**Calculated mean nearest-neighbour distance and lattice parameter b of crystals of space group Pm that contain ruthenium**

The table lists 8 crystals of space group Pm that contain ruthenium with their mean nearest-neighbour distance and lattice parameter b, all calculated with PBE in Quantum ESPRESSO.

```
crystal      mean nearest-neighbour distance (Å)  b (Å)
CoNiRu2Si4                                 2.358  2.984
NiPtRu6Si4                                 2.440  4.017
Ni2PtRuSi4                                 2.359  3.193
Pt2Ru2Si3Ge                                2.438  3.205
CoPtRu2Si4                                 2.380  3.056
PtIrRu2Si4                                 2.435  3.077
Al2RhRu                                    2.584  4.242
NiPtRu2Ge4                                 2.451  3.257
```

The lattice parameter b ranges from 2.984 Å for CoNiRu2Si4 up to 4.242 Å for Al2RhRu. In most cases a crystal whose lattice parameter b is larger than another's also has a mean nearest-neighbour distance that is larger. This does not hold for NiPtRu6Si4 against NiPtRu2Ge4. With 4.017 Å its lattice parameter b is larger than the 3.257 Å of NiPtRu2Ge4, but its mean nearest-neighbour distance is smaller: 2.440 Å compared with 2.451 Å.